Crystals that contain oxygen: mean nearest-neighbour distance and net spin moment per atom

The table lists 10 crystals that contain oxygen with their mean nearest-neighbour distance and net spin moment per atom. Every value comes from my PBE calculations in CP2K.

| crystal | mean nearest-neighbour distance (Å) | net moment per atom (μB) |
|---|---|---|
| BaZrFe2O6 (R3) | 2.05 | 0.000 |
| VO2 (C2/m) | 1.82 | 0.333 |
| Ba2SrIrO6 (Fm-3m) | 2.21 | 0.289 |
| NaMnO2 (C2/m) | 2.06 | 1.000 |
| MnO (rock salt) | 2.24 | 2.430 |
| Li4MoO4 (I4/m) | 1.94 | 0.067 |
| MnO (R-3m) | 2.23 | 0.000 |
| Ba2NiMoO6 (Fm-3m) | 2.16 | 0.200 |
| HfTi2VO8 (Pm) | 1.84 | 0.083 |
| LaFe2BiO6 (R3) | 2.06 | 0.000 |

If I take only the 3 crystals that contain manganese, the net spin moment per atom averages 1.143 μB. The others average 0.139 μB. I can't find any clear relation between net spin moment per atom and mean nearest-neighbour distance in this table.